## Calculated elastic constant C44 and density of crystals of space group Fm-3m

The following table collects calculated values of the elastic constant C44 and density for 10 crystals of space group Fm-3m. Each value was obtained with PBEsol, as implemented in Quantum ESPRESSO 7.5.

```
crystal,C44 (GPa),density (g/cm³)
Ba2SnPbO6,73.8,7.778
Rb2PtH6,7.6,4.138
Cs3Bi,10.3,5.221
Ba2NbAlO6,129.1,6.476
Cs2TaNbO6,115.4,7.715
BaNb2PbO6,43.9,7.774
BaSrNb2O6,72.0,6.334
Na3Sb,26.4,3.069
Cs2MnF6,6.9,4.121
KBa2BrO6,27.1,5.464
```

Crystals with a higher density tend to have a higher elastic constant C44 as well. The tendency does not hold for Ba2SnPbO6 and Ba2NbAlO6: Ba2SnPbO6 has the higher density, 7.778 g/cm³ against 6.476 g/cm³, but a lower elastic constant C44, 73.8 GPa against 129.1 GPa. A mean elastic constant C44 of 90.1 GPa is found for the 4 crystals that contain niobium. The rest of the table gives a mean of 25.4 GPa.

Whether each of these crystals can actually be made is not shown by such calculations. Some are known only on paper.